Net spin moment per atom and degree of spin polarisation near the Fermi level of crystals that contain fluorine

Calculated net spin moment per atom and degree of spin polarisation near the Fermi level are tabulated for 11 crystals that contain fluorine. Calculations were done with PBE in VASP 6.6.1. Structures were relaxed beforehand with PBEsol, not with the method used here. Mean atomic masses are taken from the formulas, not from the calculations.

| crystal | mean atomic mass (u) | net moment per atom (μB) | degree of spin polarisation (%) |
|---|---|---|---|
| RbKRhF6 (F-43m) | 37.9 | 0.111 | 99.6 |
| TiCdH3F3 (Pmmm) | 27.5 | 0.049 | 69.7 |
| Cs2CuF4 (I4/mmm) | 57.9 | 0.143 | 98.8 |
| Ba2Fe2S2OF2 (I4/mmm) | 56.1 | 0.842 | 32.1 |
| KNaVF6 (F-43m) | 25.2 | 0.111 | 100.0 |
| Cs2CoAgF6 (Fm-3m) | 54.7 | 0.341 | 69.9 |
| Ba2Co2S2OF2 (I4/mmm) | 56.7 | 0.610 | 37.3 |
| Ba2Ni2S2OF2 (I4/mmm) | 56.7 | 0.201 | 40.7 |
| K2CoAgF6 (Fm-3m) | 35.9 | 0.280 | 69.9 |
| TlCuF4 (R-3m) | 57.3 | 0.069 | 78.5 |
| Cu2OF2 (I4_1/amd) | 36.2 | 0.391 | 7.4 |

A larger net spin moment per atom mostly goes with a lower degree of spin polarisation near the Fermi level here. Against this trend, the degree of spin polarisation near the Fermi level of Cs2CuF4 (98.8 %) is higher than that of TiCdH3F3 (69.7 %), even though the net spin moment per atom of Cs2CuF4 (0.143 μB) is larger than that of TiCdH3F3 (0.049 μB).

A mean degree of spin polarisation near the Fermi level of 29.4 % is found for the 4 crystals that contain oxygen, against 83.8 % for the rest. Of all entries, KNaVF6 has the highest degree of spin polarisation near the Fermi level (100.0 %) and Cu2OF2 the lowest (7.4 %).